The table below lists 8 crystals of two elements together with their bulk modulus, Debye temperature, density and mean nearest-neighbour distance, all of which were calculated with WC in SIESTA.

```
crystal    structure  bulk modulus (GPa)  elastic Debye temperature (K)  density (g/cm³)  mean nearest-neighbour distance (Å)
NbP           I4_1md              200.97                            549            6.545                                2.527
BaS2            C2/c               41.25                            205            3.896                                2.479
ZrC        rock salt              234.85                            711            6.685                                2.341
SrSe2         I4/mcm               47.53                            251            5.018                                2.708
NbAs          I4_1md              167.86                            427            7.979                                2.619
In2S3           R-3c               77.87                            264            4.826                                2.572
HgSe     zinc blende               54.88                            128            7.780                                2.686
Cu5Ag3        I4/mmm              145.65                            316            9.806                                2.664
```

Crystals with a higher bulk modulus tend to have a higher Debye temperature as well, although this is a tendency rather than a strict rule. Compare HgSe with BaS2: HgSe has the higher bulk modulus, 54.88 GPa against 41.25 GPa, while its Debye temperature of 128 K is lower than the 205 K of BaS2. The bulk modulus ranges from 41.25 GPa for BaS2 up to 234.85 GPa for ZrC, so these two crystals mark the lowest and the highest bulk modulus in the table.